Worked example: maximum atomic spin moment and Drude plasma energy of crystals of two elements

The values in the table are not measured but calculated: maximum atomic spin moment and Drude plasma energy for 8 crystals of two elements, obtained with PBEsol in VASP.

```
crystal             max. spin moment of an atom (μB)  Drude plasma energy (eV)
CoRh3 (Cu3Au type)                               1.8                     7.357
CoRu (WC type)                                   0.9                     6.831
CoOs (WC type)                                   0.7                     6.766
CoCu2 (CdI2 type)                                1.5                     6.580
CoCu (P3m1)                                      1.6                     6.327
AlCo (P3m1)                                      1.2                     4.680
TiAl5 (R32)                                      0.2                     4.353
FeW3 (Fm-3m)                                     1.8                     3.544
```

The highest Drude plasma energy in the table is that of CoRh3, at 7.357 eV. At the other end stands FeW3, with 3.544 eV. Knowing the Drude plasma energy of a crystal here tells us little about its maximum atomic spin moment.